## Calculated mean nearest-neighbour distance, maximum atomic spin moment and work function of films that contain chromium

The following table summarises the mean nearest-neighbour distance, maximum atomic spin moment and work function obtained so far for 12 films that contain chromium. Every value comes from a calculation with PBE, run in GPAW 26.7.0.

| crystal | crystal structure | film | mean nearest-neighbour distance (Å) | max. spin moment of an atom (μB) | work function (eV) |
|---|---|---|---|---|---|
| MnCrTe2(11-20) | R3m | 8.9 Å | 2.6647 | 4.0 | 4.758 |
| CrTe(11-20) | NiAs type | 4.1 Å | 2.7441 | 3.5 | 4.257 |
| CrFeTe2(010) | Imm2 | 5.7 Å | 2.6053 | 3.5 | 4.636 |
| CrAu4(110) | I4/m | 13.9 Å | 2.8367 | 3.4 | 4.905 |
| TiCrS2(10-10) | P-3m1 | 11.7 Å | 2.4063 | 3.1 | 4.463 |
| CrAgSe2(11-20) | R3m | 5.6 Å | 2.4864 | 2.9 | 5.035 |
| LiCrSeS(11-20) | R3m | 5.4 Å | 2.3797 | 2.9 | 4.553 |
| NaCr2CuSe4(11-20) | – | 8 Å, Cu at the surface | 2.4223 | 2.9 | 4.999 |
| CrAs(010) | Pnma | 5.4 Å | 2.4500 | 2.9 | 4.551 |
| CrS2(110) | I-42d | 9.0 Å | 2.1358 | 2.8 | 5.508 |
| CrFeBP(100) | Pmn2_1 | 6.8 Å | 2.1228 | 2.1 | 4.677 |
| TiCrO4(010) | Cmmm | 6.5 Å | 1.8553 | 2.0 | 6.034 |

The table suggests that a larger mean nearest-neighbour distance goes, more often than not, with a larger maximum atomic spin moment. Against this trend, CrAgSe2(11-20) combines a larger mean nearest-neighbour distance than TiCrS2(10-10) (2.4864 Å versus 2.4063 Å) with a maximum atomic spin moment that is smaller (2.9 μB versus 3.1 μB).

With a mean nearest-neighbour distance of 2.8367 Å against 2.6647 Å for MnCrTe2(11-20), CrAu4(110) too has the larger mean nearest-neighbour distance of its pair, and yet its maximum atomic spin moment, at 3.4 μB, is smaller than the 4.0 μB found for MnCrTe2(11-20). Taking the mean maximum atomic spin moment separately, we obtain 3.7 μB for the 3 crystals that contain tellurium and 2.8 μB for all others. Of all the entries, MnCrTe2(11-20) shows the largest maximum atomic spin moment, namely 4.0 μB, and TiCrO4(010) the smallest, namely 2.0 μB.